Calculated values only: volume per atom and density of 10 crystals of space group I4/mmm, obtained with VASP 6.6.1 at the PBE level. The mean atomic mass is not a calculated result. It follows directly from the formula.

```
crystal   volume per atom (Å³)  density (g/cm³)  mean atomic mass (u)
B3C4                      12.8              1.5                  11.5
Rb                        88.4              1.6                  85.5
Li2C                       8.9              1.6                   8.6
CaB2                      12.1              2.8                  20.6
SrMg3O4                   12.1              3.9                  28.1
Ba4Er                     57.0              4.2                 143.3
Tb4WO                     32.4              7.1                 139.3
Cu4Mo                     16.2              7.2                  70.0
BiTe2N                    25.0              7.9                 119.5
SmTa3Cl2                  19.9             10.6                 127.4
```

At 88.4 Å³, the volume per atom of Rb is the largest in the set, while Li2C sits at the bottom with 8.9 Å³. In general, mean atomic mass and volume per atom go up together here, with a few departures. Not every pair fits. Tb4WO has 139.3 u for the mean atomic mass and Rb has 85.5 u, but the volume per atom of Tb4WO (32.4 Å³) is smaller than that of Rb (88.4 Å³).